For 17 crystals that contain arsenic, the table gives the band gaps obtained from HSE06+D4 calculations in the unnamed plane-wave code. All calculations start from structures previously relaxed with r2SCAN. Mean atomic masses in the table follow directly from the formulas and are not results of the calculations.

```
crystal,structure,mean atomic mass (u),band gap (eV)
In6Sb3AsP2,Pmm2,99.3,0.3
In3SbAsP,Pmm2,95.4,0.4
In6SbAs3P2,Pm,91.4,0.3
In3As2P,Pmm2,87.5,0.7
Ga2In3As5,R3m,85.9,0.4
AlGa3Sb3As,Cm,84.5,0.5
Ga2SbAs,P3m1,84.0,0.0
As2Se3,Pnma,77.4,1.3
GaAs,wurtzite,72.3,1.4
Ga6As5N,P31m,67.2,0.5
GaAlAs2,P-4m2,61.6,1.8
Ga2AsN,Cm,57.1,1.3
Al2Ga2As3P,Fmm2,56.1,2.0
Ga3AsN2,Cmc2_1,52.0,2.4
AlGaAsP,I2_12_12_1,50.7,2.1
AlGa3AsP3,Cm,50.5,2.1
Al2Ga2AsP3,Fmm2,45.2,2.1
```

The mean atomic mass and the band gap tend to move in opposite directions: crystals with a higher mean atomic mass mostly show a smaller band gap. An exception is In3SbAsP against Ga2SbAs: In3SbAsP has the higher mean atomic mass of the two (95.4 u against 84.0 u), yet its band gap of 0.4 eV is larger than that of Ga2SbAs (0.0 eV). Also at odds with the tendency are As2Se3 and Ga6As5N. With 77.4 u against 67.2 u, As2Se3 has the higher mean atomic mass, while its band gap is larger (1.3 eV compared with 0.5 eV for Ga6As5N). Of the entries, 5 contain antimony, and their mean band gap is 0.3 eV, compared with 1.5 eV for the remaining crystals. At 2.4 eV, the band gap of Ga3AsN2 is the largest in the set. That of Ga2SbAs, 0.0 eV, is the smallest.

Calculations of this kind do not show whether all of these crystals can be made, and some exist only on paper.